Lattice parameter a and elastic constant C11 of crystals with the spinel structure

Calculations with PBEsol in VASP 6.6.1 give the lattice parameter a and elastic constant C11 shown here. The set holds 15 crystals with the spinel structure.

\begin{tabular}{lrr}
\hline
crystal & a (Å) & C11 (GPa) \\
\hline
CaY2Se4 & 11.867 & 56 \\
MgAl2Se4 & 10.733 & 86 \\
MgSc2S4 & 10.584 & 95 \\
Li2CdCl4 & 10.567 & 40 \\
Sc2ZnS4 & 10.401 & 116 \\
Ag2WO4 & 9.268 & 91 \\
SiSn2O4 & 9.161 & 183 \\
Sc2CdO4 & 8.980 & 203 \\
Sc2ZnO4 & 8.711 & 240 \\
MgIr2O4 & 8.659 & 228 \\
SiSn2N4 & 8.612 & 374 \\
Hf2SiN4 & 8.606 & 444 \\
CdAl2O4 & 8.394 & 241 \\
MgGa2O4 & 8.365 & 236 \\
MgAl2O4 & 8.106 & 268 \\
\hline
\end{tabular}

As a rule, a higher elastic constant C11 goes with a smaller lattice parameter a. Some crystals may not follow it. SiSn2N4 goes against this. Its elastic constant C11 is higher than that of MgGa2O4, 374 GPa against 236 GPa. Yet its lattice parameter a is larger: 8.612 Å against 8.365 Å.